Shear modulus, volume per atom, Debye temperature and formation energy of crystals that contain beryllium

Take 9 crystals that contain beryllium. Their shear modulus, volume per atom, Debye temperature and formation energy were worked out with PET-OMAD-S in UPET, and that is what the table shows.

| crystal | shear modulus (GPa) | volume per atom (Å³) | elastic Debye temperature (K) | formation energy (eV/atom) |
|---|---|---|---|---|
| Mg3BeSe4 (P-43m) | 20.5 | 23.541 | 281.1 | −1.074 |
| Zr5Be (R32) | 24.9 | 20.289 | 244.0 | 0.064 |
| BeCdSeS (Pmm2) | 28.9 | 20.379 | 301.5 | −0.700 |
| Zn4BeS5 (I-4m2) | 38.2 | 18.146 | 393.5 | −0.868 |
| BeCdSi2As4 (I-4) | 39.6 | 21.175 | 348.3 | −0.120 |
| Zn3BeS4 (P-43m) | 40.0 | 17.847 | 407.7 | −0.885 |
| MgBeSe4 (P2_1/c) | 41.5 | 19.203 | 353.9 | −0.583 |
| ZrBe (C2/m) | 48.0 | 15.772 | 399.3 | 0.028 |
| Be2Pd3 (I4/mmm) | 77.3 | 11.672 | 416.7 | −0.587 |

Be2Pd3 comes out with the highest Debye temperature in the table, 416.7 K, while Zr5Be has the lowest, 244.0 K. Looking across the table, a higher shear modulus tends to come with a higher Debye temperature. Compare Zr5Be with Mg3BeSe4. The shear modulus is higher for Zr5Be (24.9 GPa against 20.5 GPa), but the Debye temperature of Zr5Be is lower (244.0 K against 281.1 K). Averaged over the 3 crystals that contain selenium, the Debye temperature is 312.2 K. For the remaining ones it is 368.2 K.